Listed below are the calculated substitution energy and gap between filled and empty levels of 8 antimony-doped crystals that contain arsenic. The calculations were done with PBE in VASP.

| crystal | crystal structure | defect | substitution energy (eV) | gap between filled and empty levels (eV) |
|---|---|---|---|---|
| RbLaAl2As2 | Pm | Sb-doped, cell of 24 atoms | 0.420 | 0.302 |
| AlGa2InAs4 | R3m | Sb-doped, cell of 32 atoms | 0.490 | 0.000 |
| GaAs | zinc blende | Sb-doped, cell of 32 atoms | 0.552 | 0.079 |
| Al3Ga2InAs6 | Cm | Sb-doped, cell of 24 atoms | 0.620 | 0.477 |
| Ga4InAs5 | R3m | Sb-doped, cell of 30 atoms | 0.689 | 0.000 |
| AlGa2As3 | C222 | Sb-doped, cell of 24 atoms | 0.722 | 0.453 |
| Al4In3As2P5 | Cm | Sb-doped, cell of 28 atoms | 0.799 | 0.809 |
| Al5GaAs3P3 | Cm | Sb-doped, cell of 24 atoms | 0.855 | 1.120 |

Looking down the table, one sees that the gap between filled and empty levels mostly follows the substitution energy: crystals with a higher substitution energy usually have a larger gap between filled and empty levels. Sb-doped Ga4InAs5 is an exception to this trend: its substitution energy is higher than that of Sb-doped RbLaAl2As2 (0.689 eV against 0.420 eV), yet its gap between filled and empty levels is smaller (0.000 eV against 0.302 eV). All defects are treated as neutral. Their energies are given for atoms exchanged with the pure elements.